Below are the formation energy, elastic constant C33 and maximum zone-centre phonon frequency without LO shift of 13 crystals that contain arsenic. They were calculated, not measured. The method was PET-MAD-S 1.6, and the program was UPET.

| crystal | structure | formation energy (eV/atom) | C33 (GPa) | max. phonon at Γ, no LO shift (cm⁻¹) |
|---|---|---|---|---|
| Al6AsN5 | P3m1 | -1.2565 | 90 | 832.3 |
| BaSn2AsP | P4mm | -0.2977 | 49 | 226.4 |
| Na4AsF | R-3m | -1.1826 | 78 | 424.4 |
| LaZn3As2P | P-6m2 | -0.4632 | 181 | 367.2 |
| CsHg4As3 | P4/mmm | -0.0198 | 26 | 135.0 |
| K4AsF | R-3m | -1.1618 | 41 | 348.9 |
| InBAsP | P3m1 | 0.0282 | 231 | 687.3 |
| BaCd2AsP | P4mm | -0.6541 | 58 | 269.4 |
| Al3AsP2 | I-4m2 | -0.6899 | 115 | 444.4 |
| AlGaBAs3 | P3m1 | -0.1856 | 208 | 620.8 |
| BaZn2AsP | P4mm | -0.7287 | 78 | 299.8 |
| CdPtAs2 | R3m | 0.0126 | 80 | 226.0 |
| Al2GaBAs4 | P3m1 | -0.2775 | 192 | 618.7 |

The elastic constant C33 ranges from 26 GPa for CsHg4As3 to 231 GPa for InBAsP. Where the elastic constant C33 is higher, the maximum zone-centre phonon frequency without LO shift is mostly higher too.

Compare CdPtAs2 with K4AsF. CdPtAs2 has the higher elastic constant C33 of the two, 80 GPa against 41 GPa. Its maximum zone-centre phonon frequency without LO shift is still lower, 226.0 cm⁻¹ against 348.9 cm⁻¹. This pair is an exception. Taken together, the 3 crystals that contain boron average 210 GPa in elastic constant C33. The remaining crystals average 80 GPa.